# The minimum direct gap and minimum optical phonon frequency of some crystals that contain caesium

Below are 8 crystals that contain caesium. Their minimum direct gap and minimum optical phonon frequency come from calculations with rev-vdW-DF2 in CP2K 2026.2.

```
crystal               structure  minimum direct gap (eV)  min. optical phonon at Γ (cm⁻¹)
CsGeI3         cubic perovskite                      0.6                              -72
CsGeBr3        cubic perovskite                      0.7                              -71
CsGeCl3        cubic perovskite                      1.0                              -96
Cs2BaSnBr2Cl4            I4/mmm                      3.3                              -58
CsRbTlSbCl6               F-43m                      1.3                              -52
CsRbTlBiCl6               F-43m                      1.9                              -54
Cs3RbCl4                  Im-3m                      4.9                               33
CsRbYTlCl6                F-43m                      4.0                              -57
```

Of all the crystals, Cs3RbCl4 has the highest minimum optical phonon frequency (33 cm⁻¹). CsGeCl3 has the lowest minimum optical phonon frequency (-96 cm⁻¹). The minimum direct gap and the minimum optical phonon frequency tend to rise together. A crystal with a larger minimum direct gap usually has a higher minimum optical phonon frequency too. Cs2BaSnBr2Cl4 does not fit the trend when compared with CsRbTlSbCl6. It has the larger minimum direct gap of the two (3.3 eV and 1.3 eV). However, its minimum optical phonon frequency is lower (-58 cm⁻¹ and -52 cm⁻¹). Taking only the 3 crystals that contain germanium, the mean minimum optical phonon frequency is -80 cm⁻¹. Taking all the others, it is -38 cm⁻¹.

A negative value in this table marks an imaginary phonon frequency. If one appears, the structure is not stable in this form.